## Table: band gaps for crystals of space group P-43m

Below are calculated band gaps for 18 crystals of space group P-43m. The method throughout is PBEsol, and the code is GPAW 26.7.0. Keep in mind that the geometries were taken from an r2SCAN relaxation done beforehand. No calculation is needed for the mean atomic mass: it follows from the chemical formula.

```
crystal	mean atomic mass (u)	band gap (eV)
Be4SeS3	26	3.686
Hf3TiO8	59	3.358
MgBe3Te4	70	2.241
Mg3BeTe4	74	2.232
ZnBe3Te4	75	1.980
Mg4TeSe3	58	1.979
Mg4Te3Se	70	1.974
Zn4SeS3	55	1.746
Zn3BeTe4	89	1.671
Al3InSb4	85	0.850
VCu3Se4	70	0.780
Mn3BeSe4	61	0.336
AlGa3Sb4	90	0.284
Sn3C5	52	0.000
BeCu3O4	33	0.000
Cu3AsS4	49	0.000
Ge5Sn3	90	0.000
BeCu3Te4	89	0.000
```

The mean atomic mass barely differs between Zn3BeTe4 (89 u) and Ge5Sn3 (90 u). The band gap does: 1.671 eV against 0.000 eV. Knowing the mean atomic mass of a crystal here does not tell you much about its band gap. If we take only the 4 crystals that contain copper, the band gap averages 0.195 eV. Over the remaining crystals it averages 1.595 eV.